# Computed lattice parameter c and maximum atomic spin moment for a set of crystals of space group I4_1/a that contain oxygen

The following data cover 9 crystals of space group I4_1/a that contain oxygen. For each crystal they give the lattice parameter c and maximum atomic spin moment, calculated with PBE+U in VASP 6.6.1.

```
crystal   c (Å)  max. spin moment of an atom (μB)
BiVO4    11.735                              0.00
La2V2O7  10.418                              1.05
ScFe2O4   9.896                              3.91
LuMn2O4   9.735                              3.50
V2HgO4    8.810                              1.90
V2CdO4    8.725                              1.91
V2ZnO4    8.485                              1.90
MgV2O4    8.464                              1.90
ZnNi2O4   8.123                              1.27
```

Across the table, the lattice parameter c is largest for BiVO4 and smallest for ZnNi2O4. The two values are 11.735 Å and 8.123 Å. Knowing the lattice parameter c of a crystal in this table says little about its maximum atomic spin moment.